This table covers 11 films with (100) faces. It shows the work function and density of states near the Fermi level of each. The values were computed with LDA, using SIESTA 5.4.2. Before these calculations, the structures had been relaxed with PBEsol.

| crystal | crystal structure | film | work function (eV) | DOS within 0.2 eV of the Fermi level (states/eV per atom) |
|---|---|---|---|---|
| MnAlGe(100) | P4/nmm | 7.7 Å | 4.608 | 0.71 |
| TiTaRu2(100) | Pmma | 4.4 Å | 4.371 | 0.61 |
| CoP(100) | Pnma | 10.0 Å | 5.135 | 0.59 |
| CaPd2As2(100) | I4/mmm | 8.6 Å | 4.177 | 0.37 |
| BaNi2AsP(100) | I4mm | 7.9 Å | 3.662 | 0.84 |
| TiNb(100) | Cmmm | 8.1 Å | 3.179 | 1.30 |
| Nb3CN2(100) | C2/m | 14.1 Å | 3.910 | 0.43 |
| IrO2(100) | rutile | 9.0 Å | 6.607 | 0.71 |
| Mn2Sb(100) | P4/nmm | 5.8 Å | 4.197 | 1.13 |
| ZrPtGe2(100) | Pmn2_1 | 8.1 Å | 4.225 | 0.50 |
| TaSiAs(100) | P4/nmm | 5.2 Å | 4.753 | 0.80 |

Of all crystals here, TiNb(100) has the highest density of states near the Fermi level. Its value is 1.30 states/eV per atom. The lowest density of states near the Fermi level is that of CaPd2As2(100), at 0.37 states/eV per atom. There is no clear trend of the density of states near the Fermi level with the work function in this table. Mn2Sb(100) has a work function of 4.197 eV, and ZrPtGe2(100) one of 4.225 eV. These are nearly equal. The density of states near the Fermi level is 1.13 states/eV per atom for Mn2Sb(100) but 0.50 states/eV per atom for ZrPtGe2(100).